Properties of crystals of space group P-6m2 that contain sulfur: formation energy, volume per atom, density and band gap

Listed here are formation energy, volume per atom, density and band gap for 6 crystals of space group P-6m2 that contain sulfur. The values were obtained from calculations with SCAN in VASP 6.6.1.

| crystal | formation energy (eV/atom) | volume per atom (Å³) | density (g/cm³) | band gap (eV) |
|---|---|---|---|---|
| Li6CS | −0.3667 | 12.1 | 1.465 | 0.0 |
| Pb4Se3S | −0.4521 | 34.7 | 6.562 | 1.3 |
| Ca3SeS2 | −2.3296 | 24.4 | 2.990 | 2.3 |
| La2HS2F | −2.6658 | 18.8 | 5.319 | 2.4 |
| Ba3SeS2 | −2.3507 | 34.1 | 4.511 | 2.5 |
| Mg3SeS2 | −1.5025 | 18.6 | 3.206 | 2.6 |

Where the volume per atom is larger, the density is usually higher too. Not all crystals follow this pattern. For Ca3SeS2, the volume per atom is 24.4 Å³ and thus larger than the 18.8 Å³ of La2HS2F, while the density of Ca3SeS2 (2.990 g/cm³) is lower than that of La2HS2F (5.319 g/cm³). Density is obtained as the mean atomic mass in u divided by the volume per atom in Å³, multiplied by 1.6605 to give g/cm³.